**Calculated minimum direct gap, electron affinity and ionisation energy for films with (111) faces**

Here we list minimum direct gap, electron affinity and ionisation energy for 8 films with (111) faces. The calculations used HSE06@PBE and were run in GPAW 26.7.0. Before these calculations, all structures had been relaxed with r2SCAN.

| crystal | crystal structure | film | minimum direct gap (eV) | electron affinity (eV) | ionisation energy (eV) |
|---|---|---|---|---|---|
| K2PtBr6(111) | Fm-3m | 18.3 Å | 2.258 | 4.80 | 7.0 |
| K2S(111) | antifluorite | 4.2 Å | 2.895 | 1.13 | 3.8 |
| C(111) | diamond | 16.5 Å, H-capped | 3.251 | 0.72 | 4.0 |
| Cs2SnCl6(111) | Fm-3m | 11.9 Å | 4.204 | 3.59 | 7.8 |
| CdF2(111) | fluorite | 12.5 Å | 5.478 | 4.69 | 9.9 |
| CaCl2(111) | fluorite | 11.5 Å | 6.772 | 1.83 | 8.3 |
| SrF2(111) | fluorite | 6.6 Å | 8.382 | 1.14 | 9.5 |
| CaF2(111) | fluorite | 18.8 Å | 9.019 | 1.07 | 9.9 |

Among these crystals, the minimum direct gap of CaF2(111) is largest, at 9.019 eV. The minimum direct gap of K2PtBr6(111) is smallest, at 2.258 eV. Crystals with a higher ionisation energy mostly have a larger minimum direct gap as well. There are exceptions. The trend does not hold for CdF2(111) and SrF2(111). Ionisation energy: 9.9 eV for CdF2(111), 9.5 eV for SrF2(111). Minimum direct gap: 5.478 eV for CdF2(111), 8.382 eV for SrF2(111). So CdF2(111) has the higher ionisation energy, but its minimum direct gap is smaller. The 3 crystals that contain fluorine have a mean minimum direct gap of 7.626 eV. The others have a mean of 3.876 eV.